# Crystals that contain indium, calculated band gap, volume per atom and density

For 11 crystals that contain indium, the band gap, volume per atom and density were calculated with PBEsol. The calculations were run in the unnamed plane-wave code, and the results are collected in the table.

```
crystal	structure	band gap (eV)	volume per atom (Å³)	density (g/cm³)
AlGa2InO6	P-3m1	2.167	10.676	5.867
ScGa4In3O12	C2/m	1.883	11.413	6.258
Sc3InN4	P4/mmm	0.244	11.525	5.506
In2O3	R3m	0.536	13.418	6.872
ScIn3N4	P-43m	1.118	15.140	6.107
AlIn3C2O2	P3m1	0.000	15.241	5.821
In3Cu2	C2/m	0.000	18.942	8.268
In4B2AsP5	Cm	0.159	20.311	4.842
Al3GaInP5	R3m	1.037	21.327	3.273
Ga2InAs3	P3m1	0.000	24.495	5.412
Al3In5Sb6AsP	Pm	0.000	30.303	5.108
```

Although the volume per atom is nearly the same for ScGa4In3O12 (11.413 Å³) and Sc3InN4 (11.525 Å³), their band gap is not: 1.883 eV for ScGa4In3O12, 0.244 eV for Sc3InN4. A tendency can be seen for the band gap to be smaller in crystals whose volume per atom is larger. This does not hold for every pair. Al3GaInP5 has a larger volume per atom than AlIn3C2O2 (21.327 Å³ against 15.241 Å³), but a larger band gap (1.037 eV against 0.000 eV). The mean band gap is 1.272 eV for the 4 crystals that contain gallium and 0.294 eV for all others. Measured band gaps are usually larger than those calculated with PBEsol.